Crystals that contain oxygen and their effective hole mass, effective electron mass and band gap

The effective hole mass, effective electron mass and band gap given below for 16 crystals that contain oxygen were obtained from LDA calculations performed with VASP 6.6.1. Prior to these calculations, the geometries were optimised with PBEsol. The mean atomic mass listed in the table is not a calculated quantity but follows directly from the chemical formula.

| crystal | structure | hole mass (mₑ) | mean atomic mass (u) | electron mass (mₑ) | band gap (eV) |
|---|---|---|---|---|---|
| YScAl2O6 | P-3m1 | 1.14 | 28.38 | 0.43 | 3.9 |
| MgZnSi2O6 | I222 | 2.57 | 24.18 | 0.49 | 3.8 |
| CaZrAl2O6 | R32 | 0.98 | 28.13 | 1.66 | 3.7 |
| LaLuSc2O6 | R32 | 0.80 | 49.98 | 0.67 | 3.7 |
| LaYAl2O6 | I-42m | 1.05 | 37.78 | 0.64 | 3.6 |
| ScInSi2O7 | C2 | 2.25 | 29.81 | 0.53 | 3.6 |
| ScAlO3 | Imma | 1.26 | 23.99 | 1.61 | 3.4 |
| AlGa3O6 | R3 | 1.44 | 33.21 | 0.28 | 3.3 |
| CaZnW2O8 | P2 | 2.52 | 50.09 | 3.21 | 3.2 |
| NaLiTaNbO6 | R3 | 2.27 | 39.98 | 1.14 | 3.1 |
| Ta2CdO6 | P4_2/mnm | 1.98 | 63.37 | 1.33 | 2.7 |
| Ba3Y2O6 | I4/mmm | 1.41 | 62.35 | 1.27 | 2.5 |
| Mg3Zn2O5 | R-3m | 1.18 | 28.37 | 0.32 | 2.4 |
| K3LiNb4O12 | R3m | 1.55 | 34.39 | 0.74 | 2.2 |
| ScZnInO4 | R3m | 1.92 | 41.31 | 0.26 | 1.8 |
| Ta2Zn2O7 | Fd-3m | 1.21 | 54.97 | 0.27 | 1.6 |

The effective electron mass and the band gap do not appear to be correlated in any obvious way for these crystals. CaZnW2O8 shows the largest effective electron mass of all entries, 3.21 mₑ. At the other end of the range lies ScZnInO4, with 0.26 mₑ.

It is well established that LDA tends to give band gaps below the measured ones.